For 13 crystals of space group P1 that contain oxygen, the mean nearest-neighbour distance and formation energy are given in the following table. The values were obtained from calculations with MACE-MPA-0 in MACE 0.3.16. The mean atomic mass in the table is not a result of the calculations. It follows directly from the formula.

```
crystal	mean nearest-neighbour distance (Å)	formation energy (eV/atom)	mean atomic mass (u)
GeCO4	1.497	-1.37	24.8
Na2Li2B2O5	1.655	-2.29	14.7
TiSiSnO6	1.732	-2.53	32.3
LuScSiGeO7	1.775	-3.08	39.3
HfSi2GeO8	1.802	-2.72	36.3
Al5Ga3C2O8	1.830	-2.04	27.6
ScGa11Ge6O30	1.842	-1.99	36.0
AlGa6InO12	1.879	-2.08	37.6
TaNb3O10	1.885	-2.79	44.3
Sc3AlGa4O12	1.894	-2.74	31.6
Mg2Zn5CdO8	2.005	-1.81	38.5
Cs2NaLiSiO4	2.074	-2.19	43.1
CaZnCd2O4	2.108	-1.69	49.3
```

The largest mean nearest-neighbour distance in the table is found for CaZnCd2O4 (2.108 Å), and the smallest mean nearest-neighbour distance for GeCO4 (1.497 Å). A higher mean atomic mass mostly goes with a larger mean nearest-neighbour distance in this table, but not in every case. An exception to this tendency is formed by LuScSiGeO7 and Sc3AlGa4O12. The mean atomic mass of LuScSiGeO7 is higher (39.3 u against 31.6 u), yet its mean nearest-neighbour distance (1.775 Å) is smaller than that of Sc3AlGa4O12 (1.894 Å).